### Crystals that contain gallium: band gaps

For 7 crystals that contain gallium the calculated band gaps are given below. The calculations used TASK and were run in GPAW 26.7.0. All structures had first been relaxed using HSE06+D3. The mean atomic masses were worked out from the formulas alone.

```
crystal,mean atomic mass (u),band gap (eV)
Ga2Te5 (C2/m),111.1,0.88
AlGa3Te10 (P1),108.0,1.02
AlGaTe5 (Cm),105.0,1.25
Al3GaTe10 (P1),101.9,1.41
GaSe (P-6m2),74.3,2.32
GaSe (R3m),74.3,2.27
GaS (R-3m),50.9,2.82
```

In most pairs of crystals, the one with the larger band gap has the lower mean atomic mass. GaS has the largest band gap here, at 2.82 eV, and Ga2Te5 the smallest, at 0.88 eV. The mean band gap is 1.14 eV for the 4 crystals that contain tellurium and 2.47 eV for the rest.